### Change in volume per atom, distance to the site's neighbours and maximum gap near the Fermi level for a set of germanium-doped crystals

Below are 14 germanium-doped crystals with their change in volume per atom, distance to the site's neighbours and maximum gap near the Fermi level. The values come from PBEsol calculations run in Quantum ESPRESSO 7.5.

```
crystal	crystal structure	defect	change in volume (%)	mean distance to neighbours (Å)	max. gap near the Fermi level (eV)
BN	wurtzite	Ge-doped, cell of 36 atoms	4.8	1.814	4.5
AlPO4	I-4	Ge-doped, cell of 30 atoms	4.7	1.740	5.3
AlBPN	P3m1	Ge-doped, cell of 36 atoms	2.9	1.945	1.1
SiO2	Fddd	Ge-doped, cell of 36 atoms	1.4	1.730	5.2
ScNbSi2O8	I-4m2	Ge-doped, cell of 36 atoms	1.4	1.731	3.0
Y2Si2O7	C2/m	Ge-doped, cell of 33 atoms	1.3	1.746	4.7
AlInS3	R32	Ge-doped, cell of 30 atoms	1.3	2.537	0.6
GaAlN2	P3m1	Ge-doped, cell of 32 atoms	1.2	1.927	2.4
GaInO3	R3c	Ge-doped, cell of 40 atoms	0.8	1.950	1.5
BaCd2P2	P-3m1	Ge-doped, cell of 30 atoms	0.7	2.691	0.4
GaBP2	P3m1	Ge-doped, cell of 36 atoms	-0.1	2.282	0.2
B3As2P	Imm2	Ge-doped, cell of 30 atoms	-0.1	2.071	0.9
GaInCu2O4	P-3m1	Ge-doped, cell of 32 atoms	-1.5	1.945	0.2
Sc3InN4	R-3m	Ge-doped, cell of 32 atoms	-2.0	2.132	0.4
```

The change in volume per atom mostly follows the maximum gap near the Fermi level. A larger maximum gap near the Fermi level usually comes with a larger change in volume per atom. Not every crystal fits. Ge-doped Y2Si2O7 has the larger maximum gap near the Fermi level (4.7 eV, against 1.1 eV for Ge-doped AlBPN) but the smaller change in volume per atom (1.3 %, against 2.9 %).

Ge-doped GaInO3 and Ge-doped AlInS3 form a further exception. For Ge-doped GaInO3 the maximum gap near the Fermi level is 1.5 eV and for Ge-doped AlInS3 it is 0.6 eV, so Ge-doped GaInO3 has the larger maximum gap near the Fermi level. Even so, the change in volume per atom of Ge-doped GaInO3, 0.8 %, is smaller than that of Ge-doped AlInS3, 1.3 %. Taken as a group, the 4 crystals that contain indium have a mean change in volume per atom of -0.3 %. The remaining crystals have a mean of 1.8 %.